**Longitudinal speed of sound, volume per atom and Debye temperature across crystals of space group Cm**

The table covers 8 crystals of space group Cm. Each row gives the longitudinal speed of sound, volume per atom and Debye temperature as calculated with SevenNet-0 in SevenNet 0.13.0.

```json
[
  {"crystal": "MnFeNi", "longitudinal speed of sound (km/s)": 7.038, "volume per atom (Å³)": 10.65, "elastic Debye temperature (K)": 532.5},
  {"crystal": "AlGa9In2N12", "longitudinal speed of sound (km/s)": 6.862, "volume per atom (Å³)": 12.29, "elastic Debye temperature (K)": 532.9},
  {"crystal": "MgZn4O5", "longitudinal speed of sound (km/s)": 6.023, "volume per atom (Å³)": 12.39, "elastic Debye temperature (K)": 407.9},
  {"crystal": "Mg2Zn3CdO6", "longitudinal speed of sound (km/s)": 5.897, "volume per atom (Å³)": 13.05, "elastic Debye temperature (K)": 394.2},
  {"crystal": "Al2CuAg", "longitudinal speed of sound (km/s)": 4.671, "volume per atom (Å³)": 15.18, "elastic Debye temperature (K)": 233.3},
  {"crystal": "Si7Ge4C", "longitudinal speed of sound (km/s)": 5.763, "volume per atom (Å³)": 19.42, "elastic Debye temperature (K)": 370.6},
  {"crystal": "Al4BSb3As2", "longitudinal speed of sound (km/s)": 4.646, "volume per atom (Å³)": 24.53, "elastic Debye temperature (K)": 267.3},
  {"crystal": "Al2Ga2Sb3As", "longitudinal speed of sound (km/s)": 3.965, "volume per atom (Å³)": 28.29, "elastic Debye temperature (K)": 219.5}
]
```

There is a tendency for the longitudinal speed of sound to be higher where the Debye temperature is higher. An exception to this is AlGa9In2N12 compared with MnFeNi. Its Debye temperature is higher (532.9 K against 532.5 K), and still its longitudinal speed of sound (6.862 km/s) is lower than that of MnFeNi (7.038 km/s). Split the table into the 4 crystals that contain aluminium and the others: the mean Debye temperature is 313.2 K for the first group and 426.3 K for the second.